The table lists the net spin moment per atom and band gap on the k-point mesh of 11 crystals of space group P6_3, calculated with r2SCAN in VASP. The geometries were taken from an earlier relaxation with PBE+U. Gaps under 0.1 eV are given as zero.

```
crystal    net moment per atom (μB)  gap on the k-point mesh (eV)
Mn3FeSiO7                      1.53                          0.00
Mn3CrGeO7                      1.42                          0.00
Mn4BO7                         1.37                          0.00
Mn3NiGeO7                      1.25                          0.00
VMn3GeO7                       0.00                          0.53
Ni4GeO7                        0.00                          0.98
Mn4GeO7                        0.00                          1.15
CsNiGeO4                       0.00                          1.29
MnCo3SiO7                      0.00                          1.37
FeI3O9                         0.00                          1.92
Li8NiO5F                       0.00                          1.94
```

The mean band gap on the k-point mesh was 0.44 eV among the 7 crystals that contain manganese and 1.53 eV among the others. The data showed a general tendency for the net spin moment per atom to be smaller where the band gap on the k-point mesh was larger.